Crystals that contain oxygen: mean nearest-neighbour distances

Using the unnamed code with HSE03+SOC, we calculated the mean nearest-neighbour distances of 9 crystals that contain oxygen. The table summarises these values. The mean atomic mass is not a calculated result. It follows directly from the chemical formula.

```
crystal,mean nearest-neighbour distance (Å),mean atomic mass (u)
Bi2SeO2 (I4/mmm),2.5078,105.79
YBiSeO2 (Cmcm),2.4606,81.77
YBi3Se2O4 (Amm2),2.4503,93.78
Y2SeO2 (I4/mmm),2.4281,57.76
Y3BiSe2O4 (Amm2),2.4256,69.76
BaScO3 (cubic perovskite),2.2598,46.06
BaTaO3 (cubic perovskite),2.2102,73.26
BaNbO3 (cubic perovskite),2.2098,55.65
BeCu3O4 (P-43m),1.7449,32.96
```

Bi2SeO2 has the largest mean nearest-neighbour distance of the table, 2.5078 Å. At the other end is BeCu3O4, with 1.7449 Å. Crystals with a larger mean nearest-neighbour distance mostly have a higher mean atomic mass as well, although this is a tendency rather than a strict rule. Compare Y2SeO2 with BaTaO3. Although the mean nearest-neighbour distance of Y2SeO2 (2.4281 Å) is larger than that of BaTaO3 (2.2102 Å), the mean atomic mass of Y2SeO2 (57.76 u) is lower than that of BaTaO3 (73.26 u).